This table gives shear modulus, longitudinal speed of sound and mean nearest-neighbour distance for 13 crystals that contain calcium. None of these values are measured. They come from r2SCAN calculations carried out in the unnamed code.

```
crystal            structure  shear modulus (GPa)  longitudinal speed of sound (km/s)  mean nearest-neighbour distance (Å)
Ca3La3Pb2               R-3m                 23.7                                3.32                                 3.50
Ca2GaAgSe4             I-42m                  5.5                                3.53                                 2.56
Ca3GeAs                Pm-3m                 21.3                                4.84                                 2.96
Ca6Ge2SO                C2/m                 24.8                                5.31                                 2.54
Ca3GeP                 Pm-3m                 24.1                                5.42                                 2.91
Ca6SiBiN2              Fm-3m                 47.1                                5.77                                 2.62
Ca3GeN                 Pm-3m                 40.5                                6.07                                 2.59
Ca6SiSnN2              Fm-3m                 39.7                                6.09                                 2.62
Ca6SiGeN2              Fm-3m                 41.7                                6.47                                 2.59
CaNbO3      cubic perovskite                 70.0                                7.81                                 2.16
Ca3VO4                 Pm-3m                 89.3                                8.06                                 2.34
CaGeO3      cubic perovskite                136.1                                8.69                                 2.02
CaB6                   Pm-3m                 91.8                               10.62                                 1.87
```

The longitudinal speed of sound is highest for CaB6 (10.62 km/s) and lowest for Ca3La3Pb2 (3.32 km/s). Crystals with a higher shear modulus mostly have a higher longitudinal speed of sound as well, though this is a tendency and not a strict rule. Compare Ca6SiBiN2 with Ca6SiSnN2. Although Ca6SiBiN2 has the higher shear modulus (47.1 GPa versus 39.7 GPa), its longitudinal speed of sound of 5.77 km/s is lower than the 6.09 km/s of Ca6SiSnN2.